The table below gives the elastic constant C11 and lattice parameter a of 17 crystals with the fcc structure, calculated with PBE in VASP.

| crystal | C11 (GPa) | a (Å) |
|---|---|---|
| Tc | 435.2 | 3.87 |
| Rh | 415.5 | 3.83 |
| Sc | 69.5 | 4.62 |
| Ru | 476.9 | 3.81 |
| Pb | 48.3 | 5.04 |
| Ag | 110.5 | 4.15 |
| Cu | 174.4 | 3.63 |
| Pd | 200.9 | 3.94 |
| Li | 16.4 | 4.32 |
| Sr | 15.2 | 6.03 |
| La | 38.2 | 5.28 |
| Mn | 388.2 | 3.50 |
| Mg | 45.5 | 4.51 |
| Pm | 53.1 | 5.17 |
| Re | 562.6 | 3.91 |
| Au | 154.2 | 4.16 |
| Ti | 132.7 | 4.11 |

There is a general tendency for the elastic constant C11 to be lower where the lattice parameter a is larger. This does not hold for Pm and Li. The lattice parameter a of Pm is larger, at 5.17 Å against 4.32 Å, but its elastic constant C11 is higher, at 53.1 GPa against 16.4 GPa.

At 562.6 GPa, the elastic constant C11 of Re is the highest in the table. That of Sr, at 15.2 GPa, is the lowest. Pd and Re have nearly the same lattice parameter a (3.94 Å and 3.91 Å) but clearly different values of elastic constant C11 (200.9 GPa and 562.6 GPa).